# Calculated Fermi velocity, volume per atom, electron–phonon coupling constant and density of crystals of space group P-3m1 that contain silver

This table holds calculated Fermi velocity, volume per atom, electron–phonon coupling constant and density for 7 crystals of space group P-3m1 that contain silver. The method was PBEsol, and the program was the unnamed code.

\begin{tabular}{lrrrr}
\hline
crystal & mean Fermi velocity (×10⁵ m/s) & volume per atom (Å³) & electron–phonon coupling λ & density (g/cm³) \\
\hline
AlAg & 8.6 & 16.325 & 0.35 & 6.9 \\
AgAu3 & 12.6 & 16.901 & 0.17 & 17.2 \\
CdAg2Au & 11.4 & 17.387 & 0.21 & 12.5 \\
InAg3 & 10.7 & 18.197 & 0.32 & 10.0 \\
Ag2AuSn & 11.2 & 18.766 & 0.51 & 11.8 \\
Ag3Sn & 11.1 & 18.795 & 0.41 & 9.8 \\
CuAgSb2 & 7.7 & 20.935 & 0.68 & 8.2 \\
\hline
\end{tabular}

In most cases, where the volume per atom is larger, the electron–phonon coupling constant is larger. Not all pairs follow the trend. CdAg2Au has a larger volume per atom than AlAg (17.387 Å³ vs. 16.325 Å³). Its electron–phonon coupling constant is smaller, though: 0.21 vs. 0.35. The electron–phonon coupling constant is largest for CuAgSb2 and smallest for AgAu3. The two values are 0.68 and 0.17.